### Elastic constant C12 and Debye temperature of crystals of two elements

This page collects 10 crystals of two elements together with their elastic constant C12 and Debye temperature, which we calculated with EAM using LAMMPS. The mean atomic mass is not a result of the calculations but follows directly from the chemical formula.

| crystal | C12 (GPa) | mean atomic mass (u) | elastic Debye temperature (K) |
|---|---|---|---|
| W2Mo5 (R-3m) | 205.8 | 121 | 429 |
| ZrMo2 (cubic Laves) | 167.3 | 94 | 409 |
| CoMo15 (Pm-3m) | 158.5 | 94 | 454 |
| Co3Pd (P-6m2) | 157.5 | 71 | 354 |
| NiPt (P4/mmm) | 155.0 | 127 | 267 |
| Ni6Pt (R-3m) | 133.5 | 78 | 373 |
| ZrCo2 (cubic Laves) | 129.6 | 70 | 385 |
| Co2Ag (CdI2 type) | 117.9 | 75 | 331 |
| Ag4Pt (R-3m) | 108.6 | 125 | 229 |
| AlAg7 (Fm-3m) | 87.9 | 98 | 232 |

CoMo15 shows the highest Debye temperature in this set, 454 K, and Ag4Pt the lowest, 229 K. The Debye temperature and the elastic constant C12 broadly move together here, with a higher Debye temperature typically paired with a higher elastic constant C12. ZrCo2 and Co3Pd break the pattern: ZrCo2 has the higher Debye temperature of the two (385 K versus 354 K), and still its elastic constant C12 (129.6 GPa) is lower than that of Co3Pd (157.5 GPa). If we separate out the 3 crystals that contain molybdenum, their mean Debye temperature is 431 K, against 310 K for the remainder of the table.